## Calculated values of density of states near the Fermi level and work function for films that contain aluminium

Calculations with rev-vdW-DF2 in VASP were made for 6 films that contain aluminium, and the density of states near the Fermi level and work function obtained from them are listed below. The atomic positions and cells had been relaxed with r2SCAN before the present calculations were made.

```
crystal          crystal structure    film  DOS within 0.2 eV of the Fermi level (states/eV per atom)  work function (eV)
Sr2AlO4(001)                I4/mmm  18.7 Å                                                       1.08                4.36
NbAl3(100)                  I4/mmm   5.7 Å                                                       0.70                4.56
Al3Fe4(101)                 I4/mmm   8.7 Å                                                       0.77                4.27
Al4CoNiRu2(100)             I4/mmm  10.4 Å                                                       0.64                5.01
NbAlRu2(110)               Heusler   8.7 Å                                                       0.59                4.71
YAl3Ni(010)                   Pnma   4.0 Å                                                       0.97                3.97
```

The values of the work function spanned the range between YAl3Ni(010), with 3.97 eV, and Al4CoNiRu2(100), with 5.01 eV. Crystals with a larger work function tended to have a lower density of states near the Fermi level. One exception was Sr2AlO4(001): its work function was larger than that of Al3Fe4(101) (4.36 eV against 4.27 eV), yet its density of states near the Fermi level, 1.08 states/eV per atom, was higher than the 0.77 states/eV per atom of Al3Fe4(101).